## Ionisation energy, surface energy and band gap in a set of films with (010) faces that contain oxygen

Listed below are 10 films with (010) faces that contain oxygen together with their ionisation energy, surface energy and band gap, as obtained from calculations with PBEsol in SIESTA.

| crystal | crystal structure | film | ionisation energy (eV) | surface energy (J/m²) | band gap (eV) |
|---|---|---|---|---|---|
| Mg3ZnO4(010) | C2/m | 4.5 Å | 3.978 | 2.5 | 0.7 |
| AlAsN2O(010) | Cc | 8.7 Å | 6.343 | 1.6 | 2.1 |
| Ba2LaNbO6(010) | C2/m | 12.1 Å | 4.705 | 1.1 | 3.0 |
| Li2TaNbO6(010) | Amm2 | 9.8 Å | 7.502 | 0.3 | 3.0 |
| ZrTiO4(010) | P2_1/m | 7.2 Å | 7.090 | 0.8 | 3.3 |
| ZrHfO4(010) | Cmmm | 13.8 Å | 7.259 | 1.1 | 3.4 |
| Mg2SiO4(010) | Pbam | 8.8 Å | 5.805 | 2.0 | 3.7 |
| CsSO2F(010) | Pnma | 12.6 Å | 6.397 | 0.2 | 3.9 |
| LaTaO4(010) | C2/c | 5.7 Å | 6.543 | 1.3 | 4.1 |
| YTaO4(010) | P2/c | 10.8 Å | 7.524 | 0.8 | 4.1 |

The ionisation energy and the surface energy show a broad tendency to run in opposite directions. Crystals with a higher ionisation energy mostly have a lower surface energy. A counterexample is provided by ZrHfO4(010) and CsSO2F(010). The former has the higher ionisation energy, 7.259 eV as opposed to 6.397 eV, but the higher surface energy, 1.1 J/m² as opposed to 0.2 J/m². AlAsN2O(010) and Ba2LaNbO6(010) also depart from the tendency. The ionisation energy of AlAsN2O(010) is higher (6.343 eV compared with 4.705 eV), but its surface energy is higher, at 1.6 J/m² against 1.1 J/m² for Ba2LaNbO6(010).